A look at density and volume per atom in crystals of space group I-43m

What follows are the calculated density and volume per atom of 17 crystals of space group I-43m. The method was PBE, and the program was the unnamed code. The mean atomic mass comes from the formula alone, not from the calculations.

```
crystal  density (g/cm³)  mean atomic mass (u)  volume per atom (Å³)
Hf4C3               13.3                   107                    13
B3As5                5.6                    51                    15
ZnO                  4.4                    41                    15
BAs                  4.0                    43                    18
LaPd3P               8.6                    98                    19
Y3ScRu4              7.8                    89                    19
Zr4Si3               5.5                    64                    19
Ge4P                 5.0                    64                    21
CaO                  2.1                    28                    23
Mg7O                 1.7                    23                    23
Cd7S                 7.2                   102                    24
ZnS                  3.2                    49                    26
Na7H                 1.0                    20                    33
CdS                  3.6                    72                    33
Na                   1.0                    23                    38
GaSb                 4.1                    96                    39
Rb4O                 1.6                    72                    75
```

There is a clear tendency here. The mean atomic mass is usually higher when the density is higher. ZnO and Rb4O go against this tendency. ZnO has the higher density, 4.4 g/cm³ against 1.6 g/cm³. Yet its mean atomic mass is lower, 41 u against 72 u. Rb4O is built from heavier atoms than ZnO. Even so, its density is lower. Each atom in Rb4O has 75 Å³ of room, while in ZnO it has only 15 Å³. Because density is mass per volume, the looser packing decides the outcome. A similar case involves B3As5 and GaSb. Here B3As5 has the higher density of the two, 5.6 g/cm³ compared with 4.1 g/cm³. But its mean atomic mass, 51 u, is lower than the 96 u found for GaSb. One might expect GaSb to be denser, since its atoms weigh more. It is not. Its atoms occupy 39 Å³ each, compared with 15 Å³ in B3As5. That larger volume is the whole explanation. The mean density comes to 2.5 g/cm³ for the 4 crystals that contain oxygen. It comes to 5.4 g/cm³ for all the others.